The table lists the band gaps of 8 crystals of space group P3m1, calculated with PBEsol+D3(BJ) in GPAW 26.7.0. Before these calculations, all structures had been relaxed with r2SCAN+D3(BJ). The mean atomic mass is not a calculated result. It follows from the chemical formula.

| crystal | band gap (eV) | mean atomic mass (u) |
|---|---|---|
| SnTeSe | 0.0 | 108.4 |
| GaIn3S4 | 0.7 | 67.8 |
| Ga4In4Se7S | 0.5 | 82.7 |
| Ga4Se3S | 1.0 | 68.5 |
| Ga2Tl2TeSe3 | 0.0 | 114.1 |
| GaIn3Te4 | 0.1 | 115.6 |
| Ga3InS4 | 1.3 | 56.5 |
| GaIn3Se4 | 0.3 | 91.3 |

For GaIn3S4 0.7 eV, GaIn3Se4 0.3 eV, GaIn3Te4 0.1 eV, where one element moves down its group, each step lowers the band gap. Sorting by band gap shows a tendency: a larger band gap is usually paired with a lower mean atomic mass. One exception is GaIn3Te4 against SnTeSe: GaIn3Te4 has the larger band gap (0.1 eV against 0.0 eV), yet its mean atomic mass is higher (115.6 u against 108.4 u).